# Calculated lattice parameter c, density and minimum direct gap of crystals of space group I-42d

Using PBE+D3(BJ) as implemented in CP2K 2026.2, the lattice parameter c, density and minimum direct gap were calculated for 13 crystals of space group I-42d. The results are shown below.

| crystal | c (Å) | density (g/cm³) | minimum direct gap (eV) |
|---|---|---|---|
| ZnCdTe2 | 12.565 | 5.67 | 1.0 |
| CdSiAs2 | 10.961 | 5.01 | 0.6 |
| AlAgSe2 | 10.901 | 4.97 | 1.2 |
| LiInTe2 | 12.660 | 4.89 | 1.5 |
| LiGaTe2 | 11.870 | 4.75 | 1.7 |
| LiInSe2 | 11.772 | 4.53 | 1.6 |
| GaCuS2 | 10.528 | 4.41 | 0.7 |
| LiAlTe2 | 11.750 | 4.16 | 2.3 |
| MgGeAs2 | 11.143 | 4.13 | 0.6 |
| KInSe2 | 8.841 | 4.07 | 1.3 |
| SnS2 | 10.614 | 3.84 | 1.5 |
| AlCuS2 | 10.432 | 3.55 | 1.8 |
| MgSiN2 | 7.985 | 3.14 | 3.9 |

In this set, no crystal has a lattice parameter c above that of LiInTe2 (12.660 Å), and none has one below that of MgSiN2 (7.985 Å). As a rule, the density and the lattice parameter c rise together here, although the rule need not hold for every pair. A case that runs against it is CdSiAs2, whose density of 5.01 g/cm³ exceeds the 4.75 g/cm³ of LiGaTe2, while its lattice parameter c of 10.961 Å is smaller than the value for LiGaTe2, 11.870 Å.